## A look at Poisson's ratio, density of states near the Fermi level, Debye temperature and Young's modulus in crystals that contain zirconium

What follows are the calculated Poisson's ratio, density of states near the Fermi level, Debye temperature and Young's modulus of 13 crystals that contain zirconium. The method was PBEsol, and the program was the unnamed code.

\begin{tabular}{lrrrr}
\hline
crystal & Poisson's ratio & DOS within 0.2 eV of the Fermi level (states/eV per atom) & elastic Debye temperature (K) & Young's modulus (GPa) \\
\hline
Zr3CN2 (Immm) & 0.228 & 0.286 & 702 & 420.66 \\
ZrHf3N4 (Pmmm) & 0.250 & 0.303 & 541 & 420.59 \\
ZrHf3Al2C2 (P3m1) & 0.195 & 0.309 & 450 & 257.31 \\
ZrNbCN (I4\_1md) & 0.235 & 0.325 & 715 & 448.38 \\
Zr3VC4 (Cmmm) & 0.213 & 0.351 & 750 & 428.52 \\
Zr2AlSb3 (P-4m2) & 0.220 & 0.368 & 365 & 169.77 \\
ZrTiN2 (P4/mmm) & 0.244 & 0.405 & 770 & 425.71 \\
ZrVN (P4/nmm) & 0.249 & 0.435 & 642 & 350.92 \\
ZrCo2Si2 (I4/mmm) & 0.252 & 0.506 & 590 & 298.01 \\
ZrHfCo4Si4 (Cmmm) & 0.258 & 0.511 & 543 & 295.61 \\
ZrV3N4 (Pm-3m) & 0.263 & 0.825 & 803 & 437.77 \\
ZrVMo2 (P2/m) & 0.378 & 1.125 & 323 & 140.46 \\
ZrV2 (cubic Laves) & 0.457 & 1.868 & 191 & 39.33 \\
\hline
\end{tabular}

The density of states near the Fermi level spans a range from 0.286 states/eV per atom for Zr3CN2 to 1.868 states/eV per atom for ZrV2. There is a clear tendency here. The Poisson's ratio is usually higher when the density of states near the Fermi level is higher. The tendency does not hold for Zr2AlSb3 and ZrHf3N4. Of the two, Zr2AlSb3 has the higher density of states near the Fermi level, at 0.368 states/eV per atom compared with 0.303 states/eV per atom. But its Poisson's ratio of 0.220 is lower than the 0.250 of ZrHf3N4. ZrHf3Al2C2 and Zr3CN2 also go against the trend. ZrHf3Al2C2 has the higher density of states near the Fermi level, at 0.309 states/eV per atom against 0.286 states/eV per atom. Yet its Poisson's ratio of 0.195 is lower than the 0.228 of Zr3CN2. Crystals that contain vanadium number 5 here. They have a mean density of states near the Fermi level of 0.921 states/eV per atom, while the others have one of 0.377 states/eV per atom.